Computed longitudinal speed of sound, Poisson's ratio, density and transverse speed of sound across crystals of three elements

For 16 crystals of three elements, the longitudinal speed of sound, Poisson's ratio, density and transverse speed of sound were calculated with PBEsol using the unnamed plane-wave code, and the table gives the results.

| crystal | structure | longitudinal speed of sound (km/s) | Poisson's ratio | density (g/cm³) | transverse speed of sound (km/s) |
|---|---|---|---|---|---|
| ZrHf3N4 | P-6m2 | 6.42 | 0.240 | 12.3 | 3.756 |
| Hf3AlC | Cmcm | 5.06 | 0.218 | 11.2 | 3.038 |
| TaNbSi | Fmmm | 5.89 | 0.279 | 10.5 | 3.263 |
| Ru8SiGe7 | R3 | 5.67 | 0.302 | 10.0 | 3.020 |
| MnCo2Si | Heusler | 7.23 | 0.290 | 7.8 | 3.935 |
| Ca2AuN | Cmcm | 4.23 | 0.274 | 6.3 | 2.363 |
| Cd6SeS5 | P-62m | 4.02 | 0.410 | 6.2 | 1.573 |
| AlRuN2 | P-4m2 | 7.34 | 0.357 | 6.0 | 3.458 |
| GaCuTe2 | R3m | 3.68 | 0.337 | 6.0 | 1.821 |
| ZnCd3As8 | C222 | 3.62 | 0.296 | 5.9 | 1.948 |
| BaZrSe3 | Pnma | 3.82 | 0.260 | 5.9 | 2.175 |
| PdPtCl4 | Pc | 1.71 | 0.285 | 5.1 | 0.940 |
| LaBr2Cl | Pm | 3.39 | 0.278 | 4.8 | 1.878 |
| Ca3VS4 | Pm-3m | 6.51 | 0.223 | 3.0 | 3.890 |
| Ca3GeS | Pnma | 5.13 | 0.282 | 2.8 | 2.831 |
| K2SeS2 | Cmc2_1 | 3.66 | 0.239 | 2.8 | 2.145 |

- Crystals with a higher transverse speed of sound mostly have a higher longitudinal speed of sound as well.
- The tendency fails for ZnCd3As8 and Cd6SeS5. Although ZnCd3As8 has the higher transverse speed of sound, 1.948 km/s against 1.573 km/s, its longitudinal speed of sound of 3.62 km/s is lower than the 4.02 km/s of Cd6SeS5.
- Likewise, the transverse speed of sound of Ca3VS4 is higher than that of AlRuN2, 3.890 km/s against 3.458 km/s, yet the longitudinal speed of sound of Ca3VS4 is lower, 6.51 km/s against 7.34 km/s.
- The highest longitudinal speed of sound in the table belongs to AlRuN2, at 7.34 km/s, and the lowest to PdPtCl4, at 1.71 km/s.